For 9 crystals that contain calcium, we calculated the birefringence, density, effective electron mass and formation energy with r2SCAN+D3(BJ), using the unnamed plane-wave code. The results are collected in the table below.

```
crystal               birefringence, extraordinary less ordinary index  density (g/cm³)  electron mass (mₑ)  formation energy (eV/atom)
CaBiAsO6 (P312)                                                 −0.315             5.99               0.457                      −1.718
Ba2SrCaNb2O9 (P-3m1)                                            −0.085             5.36               0.902                      −3.146
Ca2SiGeN4 (I-4)                                                 −0.061             3.98               0.369                      −1.187
SrCa2F6 (I4/mmm)                                                 0.002             3.67               0.596                      −4.269
CaMgSn2O6 (R3)                                                  −0.099             5.45               0.342                      −2.447
Ca2AlAgS4 (I-42m)                                               −0.074             2.79               0.297                      −1.568
CaMgAlAgS4 (I-4)                                                −0.087             2.90               0.278                      −1.460
SrCa3Nb2O9 (P-3m1)                                              −0.155             4.01               0.736                      −3.065
BaSrCa2Nb2O9 (P-3m1)                                            −0.171             4.53               0.820                      −3.109
```

The birefringence and the density broadly move in opposite directions: a higher birefringence usually goes with a lower density. Compared with SrCa3Nb2O9, Ba2SrCaNb2O9 has a higher birefringence (-0.085 versus -0.155) but a density that is higher (5.36 g/cm³ versus 4.01 g/cm³), contrary to the general tendency. The values of the birefringence span a range between CaBiAsO6, at -0.315, and SrCa2F6, at 0.002. A mean birefringence of -0.165 is found for the 5 crystals that contain oxygen, compared with -0.055 for the rest.